# Computed maximum zone-centre phonon frequency without LO shift and elastic constant C12 of selected crystals that contain indium

Table contents: maximum zone-centre phonon frequency without LO shift and elastic constant C12 of 11 crystals that contain indium, from r2SCAN calculations performed with the unnamed code. The mean atomic mass column is obtained from composition alone, not from the calculations.

```
crystal             max. phonon at Γ, no LO shift (cm⁻¹)  C12 (GPa)  mean atomic mass (u)
Al2GaInO6 (R3)                                       705        172                    33
Sc5InN6 (P-3m1)                                      662        108                    35
ScGaIn2O6 (R3)                                       651        161                    44
YScInN3 (P3m1)                                       604        112                    48
Ga2InAs2N (P3m1)                                     523         82                    70
InCu2Sb (P-6m2)                                      227         84                    91
In6Sb3As2P (P3m1)                                    302         34                   103
ScInTe2 (R-3m)                                       236         18                   104
In4Sb3P (P-43m)                                      274         37                   107
YIn3 (Cu3Au type)                                    164         42                   108
InCd3 (Cu3Au type)                                   117         35                   113
```

The elastic constant C12 of Al2GaInO6, 172 GPa, is the maximum of the set. The minimum, 18 GPa, belongs to ScInTe2. Crystals with a higher elastic constant C12 tend to have a lower mean atomic mass. For YIn3 and In6Sb3As2P the trend does not hold: YIn3 has the higher elastic constant C12 (42 GPa, 34 GPa for In6Sb3As2P), and its mean atomic mass of 108 u is higher than the 103 u of In6Sb3As2P. For the subset of 3 crystals that contain gallium, the mean elastic constant C12 is 138 GPa. For the remaining crystals it is 59 GPa. Calculations of this type do not determine synthesisability. Several of the crystals considered may exist only on paper.